The table lists distance to the site's neighbours and substitution energy for 14 point defects in crystals that contain niobium, all calculated with LDA in VASP.

\begin{tabular}{lrrrr}
\hline
crystal & crystal structure & defect & mean distance to neighbours (Å) & substitution energy (eV) \\
\hline
Nb & bcc & Ta-doped, cell of 32 atoms & 2.824 & -0.019 \\
TiNbAl2Ru4 & P4/mmm & Hg-doped, cell of 32 atoms & 2.695 & 3.164 \\
TaNbP2 & Imm2 & Ge-doped, +0.5\% biaxial strain in the (010) plane, cell of 36 atoms & 2.565 & 1.752 \\
Ta2Nb2AsP3 & C2 & Ti-doped, cell of 32 atoms & 2.506 & -0.270 \\
TaNbCN & R3m & P-doped, cell of 28 atoms & 2.411 & 2.129 \\
TaNbN2 & Pmm2 & P-doped, cell of 32 atoms & 2.333 & 3.479 \\
NbCrAlC & P6\_3mc & Cl-doped, cell of 32 atoms & 2.319 & 2.251 \\
TaNbVN3 & P3m1 & Na-doped, cell of 24 atoms & 2.253 & 4.237 \\
TiTaNbC3 & P3m1 & Sn-doped, cell of 24 atoms & 2.245 & 5.920 \\
HfNbCN & R3m & Mo-doped, cell of 28 atoms & 2.225 & 2.717 \\
NbW2C2N & P3m1 & O-doped, cell of 24 atoms & 2.224 & -1.001 \\
TaNbC2 & R-3m & Cr-doped, cell of 28 atoms & 2.172 & 2.044 \\
Li2NbBiO6 & R3 & Sn-doped, cell of 40 atoms & 2.074 & -0.711 \\
TaNbO5 & Pm & N-doped, cell of 28 atoms & 1.974 & 5.488 \\
\hline
\end{tabular}

With 2.824 Å, Ta-doped Nb has the largest distance to the site's neighbours in the table, while N-doped TaNbO5 has the smallest, 1.974 Å. No clear link between the distance to the site's neighbours and the substitution energy can be seen here. Mo-doped HfNbCN and O-doped NbW2C2N have nearly the same distance to the site's neighbours, 2.225 Å and 2.224 Å, yet clearly different values of substitution energy: 2.717 eV and -1.001 eV.

Defect energies are given for neutral defects, with atoms exchanged with the pure elements.